# Films with (110) faces: minimum direct gap and ionisation energy

The table lists the minimum direct gap and ionisation energy of 15 films with (110) faces. All values were calculated with PBE in VASP. The geometries used here come from an earlier relaxation with PBEsol.

| crystal | crystal structure | film | minimum direct gap (eV) | ionisation energy (eV) |
|---|---|---|---|---|
| BeO(110) | P4_2/mnm | 8.2 Å | 5.4 | 7.085 |
| CdTe(110) | zinc blende | 13.8 Å | 1.3 | 5.214 |
| SiGeO4(110) | C222_1 | 5.0 Å | 4.4 | 8.433 |
| SiC(110) | zinc blende | 7.7 Å, H-capped | 2.2 | 5.123 |
| SrTe(110) | rock salt | 14.0 Å | 1.6 | 4.147 |
| SiGe(110) | zinc blende | 9.8 Å, H-capped | 1.1 | 4.529 |
| CuBS2(110) | I-42d | 3.5 Å | 2.2 | 5.834 |
| SiO2(110) | C222_1 | 8.7 Å | 5.3 | 8.255 |
| SiTe2(110) | I-42d | 6.7 Å | 1.1 | 5.117 |
| Sn(110) | diamond | 4.6 Å, H-capped | 1.6 | 4.867 |
| HgTe(110) | zinc blende | 9.2 Å | 0.6 | 4.843 |
| ZnS(110) | zinc blende | 15.1 Å | 2.4 | 6.013 |
| ZnTe(110) | zinc blende | 12.9 Å | 1.7 | 5.100 |
| Zn2SO(110) | P4/mmm | 4.7 Å | 2.0 | 5.725 |
| CsBr(110) | CsCl type | 6.0 Å | 4.0 | 5.250 |

The ionisation energy of SiGeO4(110) is the highest in this set, at 8.433 eV. At the other end, SrTe(110) has an ionisation energy of 4.147 eV. Sorting by ionisation energy roughly sorts the crystals by minimum direct gap as well. Where the ionisation energy is higher, the minimum direct gap is usually larger. CdTe(110) and ZnTe(110) run against this trend. CdTe(110) has the higher ionisation energy (5.214 eV against 5.100 eV). Yet its minimum direct gap is smaller, at 1.3 eV against 1.7 eV. The tendency also fails for SiTe2(110) compared with SrTe(110). The ionisation energy is 5.117 eV for SiTe2(110) and 4.147 eV for SrTe(110), so SiTe2(110) has the higher ionisation energy. The minimum direct gap is 1.1 eV for SiTe2(110) and 1.6 eV for SrTe(110), so that of SiTe2(110) is smaller. CdTe(110) and CsBr(110) are almost equal in ionisation energy. They are far apart in minimum direct gap: 1.3 eV against 4.0 eV. Their values of ionisation energy are 5.214 eV and 5.250 eV. Averaged over the 4 crystals that contain oxygen, the ionisation energy is 7.375 eV. Averaged over the rest, it is 5.094 eV.